This table covers 11 crystals that contain gallium. Its columns hold the band gaps, which we obtain from LDA (VWN) calculations in FLEUR MaX-R8.1. PBEsol supplies the relaxed structures on which these calculations rest. The column of mean atomic mass needs no calculation. We read it off the formula.

```
crystal           band gap (eV)  mean atomic mass (u)
Ga3SbAs2 (I-4m2)           0.00                  80.1
Mn2GaPt (Pmmm)             0.00                  93.7
Ga4SeS3 (Pm)               1.58                  56.8
GaAlAs2 (R3m)              0.69                  61.6
LaAlGa2O6 (R3)             2.98                  40.1
GaInF6 (R-3)               4.39                  37.3
GaBSbN (P3m1)              0.00                  54.1
Al2GaN3 (P3m1)             3.03                  27.6
GaInSb2 (R3m)              0.00                 107.0
ZnGa2Se4 (I-4)             1.33                  74.4
Mn2GaB (Pmn2_1)            0.00                  47.6
```

The mean band gap comes to 0.00 eV for the 3 crystals that contain antimony, against 1.75 eV for the rest. On the whole, the crystals with the larger band gap have the lower mean atomic mass. The tendency fails for ZnGa2Se4 against Mn2GaB: the band gap of ZnGa2Se4 is larger (1.33 eV versus 0.00 eV), and still its mean atomic mass is higher (74.4 u versus 47.6 u).